The following table gives elastic constant C11 and elastic constant C33 for 21 crystals that contain carbon. The values were obtained with PET-OMAD-S, as implemented in UPET 0.3.1.

| crystal | structure | C11 (GPa) | C33 (GPa) |
|---|---|---|---|
| TiTaVC3 | I4mm | 509.02 | 615 |
| TaNbWC3 | P3m1 | 483.56 | 426 |
| HfTaC2 | R-3m | 483.48 | 446 |
| Ti3VWC5 | R3m | 482.36 | 442 |
| Hf3CN2 | P-3m1 | 462.55 | 425 |
| ZrTaC2 | P4/mmm | 459.37 | 604 |
| TaWC | P3m1 | 448.26 | 475 |
| Si7SnC8 | P3m1 | 423.76 | 493 |
| HfTaVC2 | R3m | 396.90 | 396 |
| Ta2Nb4C3 | P-3m1 | 370.54 | 354 |
| Ta2V2SiC3 | R3m | 361.79 | 399 |
| WSiC2 | P3m1 | 339.49 | 448 |
| TiNbC | R3m | 310.03 | 223 |
| W2SiC | R-3m | 288.14 | 507 |
| TaVSiC | R3m | 270.49 | 340 |
| Ge5C | I-4m2 | 155.49 | 137 |
| VGaGeC | R3m | 121.11 | 213 |
| Al2CuGeC | P3m1 | 116.59 | 129 |
| SiSn3C6 | R3m | 114.72 | 208 |
| CsSc2AsC | P4mm | 77.83 | 40 |
| GePb2C | R3m | 70.89 | 90 |

In this set, GePb2C has the lowest elastic constant C11, 70.89 GPa, and TiTaVC3 the highest, 509.02 GPa. Crystals with a higher elastic constant C33 mostly have a higher elastic constant C11 as well. The tendency fails for W2SiC and Hf3CN2. Although W2SiC has the higher elastic constant C33, 507 GPa against 425 GPa, its elastic constant C11 of 288.14 GPa is lower than the 462.55 GPa of Hf3CN2. Another case is Si7SnC8, whose elastic constant C33 (493 GPa) is higher than that of TaNbWC3 (426 GPa), while its elastic constant C11 (423.76 GPa) is lower than that of TaNbWC3 (483.56 GPa). Averaged over the 4 crystals that contain germanium, the elastic constant C11 is 116.02 GPa, compared with 369.55 GPa for the rest.